Films that contain tantalum, with calculated work function and density of states near the Fermi level

This entry recorded the work function and density of states near the Fermi level of 11 films that contain tantalum. All values were calculated at the PBEsol level with VASP 6.6.1.

```
crystal             crystal structure                     film  work function (eV)  DOS within 0.2 eV of the Fermi level (states/eV per atom)
Ta2W3Mo(010)                     Cmm2                    4.5 Å                 4.7                                                       1.10
TaMoSi2Ge2(100)                  C2/m                    4.1 Å                 4.5                                                       0.82
Ta3Nb3Si2C4(10-10)                  –   8 Å, Si at the surface                 5.0                                                       0.76
Hf3Ta2W5C5(11-20)                   –   8 Å, Ta at the surface                 3.9                                                       0.59
TiTaSi4(100)                     C2/m                   13.6 Å                 4.4                                                       0.58
TaNbC2(10-10)                    R-3m                    3.6 Å                 3.8                                                       0.48
TaSiAs(100)                    P4/nmm                    8.7 Å                 4.6                                                       0.48
TaGa3(100)                          –  10 Å, Ga at the surface                 4.5                                                       0.43
TaB(001)                         Cmcm                    4.7 Å                 4.0                                                       0.38
BaTaS3(10-10)                P6_3/mmc                   17.7 Å                 3.1                                                       0.30
HfTaCN(11-20)                     R3m                    9.5 Å                 3.5                                                       0.30
```

- Ta3Nb3Si2C4(10-10) showed the largest work function in the table (5.0 eV), while the smallest work function, 3.1 eV, was found for BaTaS3(10-10).
- The crystals with the higher density of states near the Fermi level generally also had the larger work function.
- The tendency did not hold for Hf3Ta2W5C5(11-20) and TaGa3(100). With a higher density of states near the Fermi level (0.59 states/eV per atom against 0.43 states/eV per atom), Hf3Ta2W5C5(11-20) nevertheless had the smaller work function of the two (3.9 eV against 4.5 eV).
- Divided into the 4 crystals that contain silicon and the remaining ones, the table gave mean values of work function of 4.6 eV and 3.9 eV.